Data for gallium-doped crystals that contain germanium: change in volume per atom and distance to the site's neighbours

Values of change in volume per atom and distance to the site's neighbours are given for 12 gallium-doped crystals that contain germanium. They were obtained from PET-OMAD-S calculations run in UPET 0.3.1.

| crystal | crystal structure | defect | change in volume (%) | mean distance to neighbours (Å) |
|---|---|---|---|---|
| SiGe4C5 | Cm | Ga-doped, cell of 30 atoms | -0.01 | 2.016 |
| Ge3Sn3N8 | Imm2 | Ga-doped, cell of 28 atoms | 0.57 | 2.018 |
| Si8GeC7 | Pm | Ga-doped, cell of 32 atoms | 1.03 | 2.050 |
| Si5Ge | P3m1 | Ga-doped, cell of 36 atoms | 0.21 | 2.371 |
| Si2Ge | P3m1 | Ga-doped, cell of 36 atoms | 0.08 | 2.389 |
| SiGe | Pm | Ga-doped, cell of 32 atoms | 0.42 | 2.412 |
| SiGe9 | R3m | Ga-doped, cell of 30 atoms | -0.11 | 2.422 |
| SiGe2 | P3m1 | Ga-doped, cell of 36 atoms | 0.30 | 2.424 |
| SiGe5 | R3 | Ga-doped, cell of 24 atoms | 0.62 | 2.431 |
| Pt4SiGe | C2/m | Ga-doped, cell of 24 atoms | 0.60 | 2.530 |
| CaAl2Ge2 | P-3m1 | Ga-doped, cell of 30 atoms | 0.03 | 2.559 |
| Pt2SiGe | Pmn2_1 | Ga-doped, cell of 32 atoms | -0.24 | 2.669 |

Sorting by change in volume per atom does not bring the values of distance to the site's neighbours into any recognizable order. Ga-doped Si8GeC7 has the largest change in volume per atom in the table, 1.03 %. The smallest is that of Ga-doped Pt2SiGe, -0.24 %.